Crystals that contain indium: band gaps

For 10 crystals that contain indium, the band gaps were calculated with r2SCAN+rVV10 using the unnamed code, and the results are given below. All calculations use crystal structures relaxed previously with PBE. The column of mean atomic mass is derived from the formula alone and involves no calculation.

```json
[
  {"crystal": "In2CoAu (Cmmm)", "band gap (eV)": 0.00, "mean atomic mass (u)": 121.4},
  {"crystal": "InSb (zinc blende)", "band gap (eV)": 0.00, "mean atomic mass (u)": 118.3},
  {"crystal": "Ga3InSb4 (R3m)", "band gap (eV)": 0.00, "mean atomic mass (u)": 101.4},
  {"crystal": "InCoAgSb (Pmn2_1)", "band gap (eV)": 0.00, "mean atomic mass (u)": 100.8},
  {"crystal": "In3As2P (Imm2)", "band gap (eV)": 0.15, "mean atomic mass (u)": 87.5},
  {"crystal": "Ga3InP4 (R3m)", "band gap (eV)": 1.29, "mean atomic mass (u)": 56.0},
  {"crystal": "YGa9In2N12 (P1)", "band gap (eV)": 1.51, "mean atomic mass (u)": 46.4},
  {"crystal": "Ga3In3B2N8 (Cm)", "band gap (eV)": 0.43, "mean atomic mass (u)": 43.0},
  {"crystal": "Sc2AlGaInN5 (Cm)", "band gap (eV)": 2.16, "mean atomic mass (u)": 37.1},
  {"crystal": "Zn2Al3InO8 (Cm)", "band gap (eV)": 2.59, "mean atomic mass (u)": 32.5}
]
```

Crystals with a larger band gap mostly have a lower mean atomic mass. Ga3InP4 departs from this pattern relative to Ga3In3B2N8. Its band gap is larger, 1.29 eV against 0.43 eV, while its mean atomic mass is higher, 56.0 u against 43.0 u. Splitting the table gives a mean band gap of 0.00 eV for the 3 crystals that contain antimony and 1.16 eV for all others.